For 10 films that contain silicon, the work function and mean nearest-neighbour distance come from calculations with PBEsol in GPAW 26.7.0. The table collects them.

\begin{tabular}{lrrrr}
\hline
crystal & crystal structure & film & work function (eV) & mean nearest-neighbour distance (Å) \\
\hline
TiSi(010) & Cmmm & 8.3 Å & 3.664 & 2.6202 \\
IrSi(001) & Pnma & 12.5 Å & 4.848 & 2.3943 \\
MoSiC2(11-20) & P6\_3mc & 4.6 Å & 4.754 & 1.8636 \\
WSiC2(11-20) & P6\_3mc & 7.7 Å & 4.740 & 1.8951 \\
NiSi2(111) & fluorite & 6.2 Å & 4.559 & 2.3090 \\
WMoSi2Ge2(100) & – & 8 Å, Ge at the surface & 4.518 & 2.6035 \\
ZrSi(001) & Pnma & 5.3 Å & 4.038 & 2.5541 \\
SrAl2Si2(11-20) & P-3m1 & 6.3 Å & 3.818 & 2.6092 \\
HfSi(10-10) & NiAs type & 9.6 Å & 4.508 & 2.6535 \\
Pd2SiGe(100) & Pmn2\_1 & 3.5 Å & 4.739 & 2.3298 \\
\hline
\end{tabular}

In general, a larger mean nearest-neighbour distance goes with a smaller work function. IrSi(001) and WSiC2(11-20) go against this. IrSi(001) has a larger mean nearest-neighbour distance (2.3943 Å against 1.8951 Å), yet its work function is larger (4.848 eV against 4.740 eV). Of all crystals in the table, HfSi(10-10) has the largest mean nearest-neighbour distance and MoSiC2(11-20) the smallest. Compare TiSi(010) (mean nearest-neighbour distance 2.6202 Å, work function 3.664 eV) with WMoSi2Ge2(100) (mean nearest-neighbour distance 2.6035 Å, work function 4.518 eV). The mean nearest-neighbour distances nearly match, the work functions do not.